All 9 films that contain silicon in the table were run through VASP with PBEsol to obtain their work function and density of states near the Fermi level.

| crystal | crystal structure | film | work function (eV) | DOS within 0.2 eV of the Fermi level (states/eV per atom) |
|---|---|---|---|---|
| NaCa2MgSi2(010) | – | 9 Å, Na at the surface | 2.929 | 0.622 |
| HfTiNi2Si4(100) | – | 8 Å, Hf at the surface | 4.114 | 0.376 |
| Ti2SiC(010) | Pmc2_1 | 9.4 Å | 4.294 | 0.622 |
| TiNbSi2Ge2(100) | C2 | 8.5 Å | 4.295 | 0.583 |
| NiSi(001) | Pnma | 5.6 Å | 4.371 | 0.635 |
| SiGe2C(11-20) | P3m1 | 3.5 Å | 4.464 | 0.124 |
| CoNiSi(010) | Pnma | 3.6 Å | 4.705 | 1.427 |
| Nb3W3Si8As4(001) | – | 12 Å, As at the surface | 4.765 | 0.458 |
| Co3Ni5Ru2Si20(11-20) | – | 9 Å, Ru at the surface | 4.956 | 0.380 |

For this set, density of states near the Fermi level shows no obvious dependence on work function. Looking down the work function column, the values run from 2.929 eV for NaCa2MgSi2(010) to 4.956 eV for Co3Ni5Ru2Si20(11-20).